Table contents: minimum optical phonon frequency, maximum zone-centre phonon frequency without LO shift and lattice parameter a of 10 crystals with the fluorite structure, from LDA calculations performed with GPAW.

```
crystal  min. optical phonon at Γ (cm⁻¹)  max. phonon at Γ, no LO shift (cm⁻¹)   a (Å)
AuSn2                                108                                   109  6.6138
PtSn2                                133                                   146  6.3943
PtGe2                                168                                   175  5.9525
PbF2                                 121                                   259  5.7998
RuSi2                                265                                   267  5.6062
PdSi2                                252                                   275  5.7231
PtSi2                                256                                   305  5.7360
NiSi2                                314                                   335  5.3567
TaH2                                1142                                  1339  4.4656
TiH2                                1193                                  1342  4.3422
```

Among the listed crystals, minimum optical phonon frequency is highest for TiH2 (1193 cm⁻¹) and lowest for AuSn2 (108 cm⁻¹). In most cases the minimum optical phonon frequency is lower where the lattice parameter a is larger. PtSn2 deviates from this trend: its lattice parameter a (6.3943 Å) exceeds that of PbF2 (5.7998 Å), yet its minimum optical phonon frequency (133 cm⁻¹) is higher than that of PbF2 (121 cm⁻¹).